For 8 crystals of three elements, the mean nearest-neighbour distance and density listed here come from calculations with PBE, carried out in VASP. The mean atomic mass shown alongside follows from the formula alone and is not a calculated result.

| crystal | mean nearest-neighbour distance (Å) | density (g/cm³) | mean atomic mass (u) |
|---|---|---|---|
| Zn3BN3 (P4/mmm) | 1.76 | 5.50 | 35.6 |
| Co3RuSi8 (Pm-3m) | 2.34 | 5.18 | 41.9 |
| Al4CuPt (Cmme) | 2.60 | 6.41 | 61.1 |
| Mg4CdSe5 (R3m) | 2.60 | 3.65 | 60.4 |
| HfRhGe (P-62m) | 2.62 | 11.81 | 118.0 |
| HfTiGe2 (Pmn2_1) | 2.64 | 8.89 | 92.9 |
| AgAu4Sn (P-6m2) | 2.79 | 14.64 | 169.1 |
| MgTa2Au (Pmmm) | 2.81 | 13.45 | 145.8 |

As a rule, crystals with a higher density here also have a higher mean atomic mass, though the pattern is not without exceptions. Zn3BN3 and Mg4CdSe5 go against the tendency: Zn3BN3 has the higher density of the two (5.50 g/cm³ against 3.65 g/cm³), while its mean atomic mass is lower (35.6 u against 60.4 u). The atoms of Mg4CdSe5 are heavier than those of Zn3BN3, yet Mg4CdSe5 comes out less dense. This is entirely down to the room they occupy, a volume per atom of 27.5 Å³ as opposed to 10.7 Å³ for Zn3BN3.